For 10 crystals of three elements, the bulk modulus and effective hole mass were calculated with r2SCAN+D3(BJ) in VASP. The values are collected in the following table.

```
crystal,structure,bulk modulus (GPa),hole mass (mₑ)
AlInTe2,P-6m2,23.4,0.315
Al2TeSe,P3m1,27.3,0.437
Sr4SeS3,Pm-3m,52.4,0.519
WSeS,Cm,56.4,0.741
HfSnS4,P3m1,37.5,0.937
Zr2SeS3,P-3m1,36.8,0.726
ZrHfS4,P3m1,38.6,0.821
Al2TeSe,R3m,26.9,0.434
Be2AsI,P3m1,35.7,0.423
GaInSe2,R3m,32.1,0.248
```

With 0.937 mₑ, the effective hole mass of HfSnS4 is the largest in the table. That of GaInSe2, 0.248 mₑ, is the smallest. For most pairs of crystals, the one with the higher bulk modulus also has the larger effective hole mass. One counterexample is Sr4SeS3, whose bulk modulus of 52.4 GPa is higher than that of HfSnS4 (37.5 GPa). Its effective hole mass of 0.519 mₑ is nevertheless smaller than the 0.937 mₑ found for HfSnS4. Likewise, Be2AsI has a higher bulk modulus than Al2TeSe (P3m1) (35.7 GPa versus 27.3 GPa), while its effective hole mass is smaller, at 0.423 mₑ against 0.437 mₑ.